**Calculated maximum gap near the Fermi level and maximum atomic spin moment for silver-doped crystals that contain oxygen**

The maximum gap near the Fermi level and maximum atomic spin moment of 12 silver-doped crystals that contain oxygen are given in the table. All of them were obtained from calculations with HSE06 in VASP. Before these calculations, the structures were relaxed with r2SCAN, which is a different method from the one used for the values here.

```
crystal,crystal structure,defect,max. gap near the Fermi level (eV),max. spin moment of an atom (μB)
ZnAl2O4,spinel,"Ag-doped, cell of 56 atoms",4.0,0.50
CaHf2PbO6,Imm2,"Ag-doped, cell of 40 atoms",4.0,0.13
CaCdC2O6,R-3,"Ag-doped, cell of 40 atoms",3.9,0.54
MgO,rock salt,"Ag-doped, cell of 32 atoms",3.6,0.46
LaAlO3,R-3c,"Ag-doped, cell of 40 atoms",3.1,0.82
TiZnO3,R-3,"Ag-doped, cell of 40 atoms",2.5,0.54
Mg2GeO4,spinel,"Ag-doped, cell of 56 atoms",2.4,0.48
GeO2,P4_12_12,"Ag-doped, cell of 24 atoms",2.1,0.30
MgWO4,P2/c,"Ag-doped, cell of 24 atoms",2.0,0.55
MgZn2O3,P3m1,"Ag-doped, cell of 48 atoms",1.8,0.27
MgMoO4,P2/c,"Ag-doped, cell of 24 atoms",1.3,0.54
CdSnO3,R32,"Ag-doped, cell of 30 atoms",0.7,0.40
```

The maximum atomic spin moment ranges from 0.13 μB for Ag-doped CaHf2PbO6 up to 0.82 μB for Ag-doped LaAlO3. Knowing the maximum atomic spin moment of a crystal here tells you little about its maximum gap near the Fermi level.